For 11 crystals of space group Pmm2 we now have volume per atom and Fermi velocity, calculated at the rev-vdW-DF2 level in VASP 6.6.1. They are all in the table.

| crystal | volume per atom (Å³) | mean Fermi velocity (×10⁵ m/s) |
|---|---|---|
| TiSiTe2 | 24.959 | 2.345 |
| FeNiTeSe | 19.507 | 2.594 |
| SnPbNF | 18.942 | 4.200 |
| AlGaSbN | 18.681 | 7.396 |
| InAgAu2 | 18.623 | 11.867 |
| FeCoPI | 18.493 | 2.870 |
| FeNiAsCl | 17.850 | 1.617 |
| TiSiS2 | 17.523 | 3.986 |
| FeCoPCl | 16.061 | 2.269 |
| TiSiC2 | 11.262 | 4.678 |
| WMoN2 | 10.191 | 5.416 |

Fermi velocity and volume per atom look unrelated in this set, at least as far as we can tell from the table. TiSiTe2 comes out with the largest volume per atom, 24.959 Å³. The smallest volume per atom belongs to WMoN2, at 10.191 Å³.